Computed density of states near the Fermi level and defect formation energy for point defects in crystals that contain hafnium

We calculated the density of states near the Fermi level and defect formation energy of 14 point defects in crystals that contain hafnium with PBEsol in CP2K 2026.2, and the results are listed below.

```
crystal     crystal structure                                                      defect  DOS within 0.4 eV of the Fermi level (states/eV per atom)  defect formation energy (eV)
HfTi3CN                  Amm2                           C-on-N antisite, cell of 24 atoms                                                      0.579                           2.4
Hf2TiNbN4                Pmmm                         Nb-on-Ti antisite, cell of 32 atoms                                                      0.394                           1.5
HfNb3C4                  R-3m                            C interstitial, cell of 33 atoms                                                      0.305                           4.8
Hf3P2                    Pnma                            O interstitial, cell of 41 atoms                                                      0.428                          -4.5
HfSi                     Pnma                            O interstitial, cell of 33 atoms                                                      0.317                          -1.9
HfN                 NiAs type                                Hf vacancy, cell of 35 atoms                                                      0.239                           0.2
HfGe2                    Cmcm                            B interstitial, cell of 31 atoms                                                      0.292                           2.5
HfTiGa4                 I-4m2                                Hf vacancy, cell of 23 atoms                                                      0.376                           2.3
HfTiSi4                  Amm2                  Si vacancy (site 2 of 4), cell of 29 atoms                                                      0.285                           1.1
HfTa2Nb3N6               Amm2           Nb-on-Ta antisite (site 2 of 2), cell of 24 atoms                                                      0.272                           0.0
CaHfAg2Sb4               P4mm  Sb vacancy (next to 2 Ca, 2 Hf and 6 Sb), cell of 31 atoms                                                      0.358                           0.3
Hf3Ti3N4                  R32                           Ti interstitial, cell of 41 atoms                                                      0.439                           5.3
ZrHfCN                    R3m                                Hf vacancy, cell of 27 atoms                                                      0.170                           6.3
HfMoN2                  P-6m2         N vacancy (next to 3 Hf and 2 Mo), cell of 31 atoms                                                      0.405                           2.2
```

Sorting by density of states near the Fermi level leaves the defect formation energy scattered without a clear pattern. No crystal here goes above the defect formation energy of the Hf vacancy in ZrHfCN, which is 6.3 eV, or below that of the O interstitial in Hf3P2, which is -4.5 eV. On average, the defect formation energy is 4.5 eV for the 3 crystals that contain carbon and 0.8 eV for the rest.

Each defect is neutral, and its energy assumes that atoms are exchanged with the pure elements.